## Effective electron mass and effective hole mass computed for a set of crystals of space group R3m that contain sulfur

Each of the 7 crystals of space group R3m that contain sulfur in the table was calculated with PBE in GPAW, and the table gives the resulting effective electron mass and effective hole mass. The crystal structures used here had been relaxed beforehand with PBEsol.

```
crystal     electron mass (mₑ)  hole mass (mₑ)
Pt4Te3SeS4                0.35           1.151
Tl3AsS3                   0.33           0.382
CdPbSeS                   0.21           0.478
BeCdSeS                   0.18           0.388
BeHgS2                    0.16           0.373
GePbTeS                   0.15           0.120
ZnCdSeS                   0.11           0.262
```

- Of all the entries, Pt4Te3SeS4 reaches the largest effective electron mass and ZnCdSeS the smallest, with 0.35 mₑ and 0.11 mₑ respectively.
- On the whole, effective hole mass and effective electron mass rise together in this table: where the effective hole mass is larger, the effective electron mass is mostly larger too.
- The tendency does not hold for CdPbSeS and Tl3AsS3. Although the effective hole mass of CdPbSeS is larger (0.478 mₑ compared with 0.382 mₑ), its effective electron mass of 0.21 mₑ is smaller than the 0.33 mₑ of Tl3AsS3.
- With effective hole masses of 0.382 mₑ and 0.388 mₑ, Tl3AsS3 and BeCdSeS are almost alike in this respect, but the effective electron mass is 0.33 mₑ for Tl3AsS3 and 0.18 mₑ for BeCdSeS.